For 13 crystals of space group P6_222, the minimum direct gap, minimum optical phonon frequency and maximum zone-centre phonon frequency without LO shift listed here come from calculations with PBEsol, carried out in VASP.

```
crystal,minimum direct gap (eV),min. optical phonon at Γ (cm⁻¹),"max. phonon at Γ, no LO shift (cm⁻¹)"
CrSi2,0.5,205,483.35
MoSn2,0.3,85,214.43
ZnS,1.7,50,335.50
ZnTe,0.5,46,202.35
MgF2,6.6,15,633.68
SiSe2,0.9,-29,471.99
TiO2,3.5,-30,975.28
CdF2,3.7,-39,546.10
ZnF2,4.1,-42,607.06
BeF2,8.2,-46,869.86
SiS2,2.0,-59,568.59
SiO2,5.7,-65,1179.22
CO2,6.3,-245,1243.30
```

The largest minimum direct gap in the table belongs to BeF2, at 8.2 eV, while MoSn2 sits at the other end with 0.3 eV. There is a general trend linking the two properties. Crystals whose maximum zone-centre phonon frequency without LO shift is higher mostly have a minimum direct gap that is larger too. The comparison between CrSi2 and ZnS breaks the pattern. The maximum zone-centre phonon frequency without LO shift is 483.35 cm⁻¹ for CrSi2 and 335.50 cm⁻¹ for ZnS, but the minimum direct gap of CrSi2, 0.5 eV, is smaller than the 1.7 eV found for ZnS. Taken as a group, the 4 crystals that contain fluorine reach an average minimum direct gap of 5.6 eV, whereas the rest average 2.4 eV.

The table lists phonon frequencies, and where one of them is negative, it represents an imaginary frequency. That is a sign that this form of the structure is not stable.